The table lists the Poisson's ratio and formation energy of 8 crystals that contain bromine, as calculated with revPBE+D3(BJ) in CP2K 2026.2.

\begin{tabular}{lrrr}
\hline
crystal & structure & Poisson's ratio & formation energy (eV/atom) \\
\hline
CsPbBr3 & cubic perovskite & 0.294 & -1.540 \\
CsLiBrCl & P4/nmm & 0.297 & -2.007 \\
Cs2Li2Br3Cl & P4mm & 0.300 & -1.970 \\
Cs2Li2BrCl3 & P-4m2 & 0.302 & -2.048 \\
RbPbBr3 & cubic perovskite & 0.308 & -1.479 \\
SrHgPBr & Pmm2 & 0.316 & -0.904 \\
KPbBr3 & cubic perovskite & 0.318 & -1.422 \\
TlPbBr3 & cubic perovskite & 0.332 & -1.083 \\
\hline
\end{tabular}

The Poisson's ratio ranges from 0.294 for CsPbBr3 to 0.332 for TlPbBr3. Where the Poisson's ratio is higher, the formation energy is, as a rule, higher too.

This tendency is not followed by Cs2Li2BrCl3 and CsPbBr3. Although Cs2Li2BrCl3 has the higher Poisson's ratio (0.302 against 0.294), its formation energy is lower (-2.048 eV/atom against -1.540 eV/atom). Averaged over the 4 crystals that contain caesium, the Poisson's ratio is 0.298. For the other crystals the average is 0.319.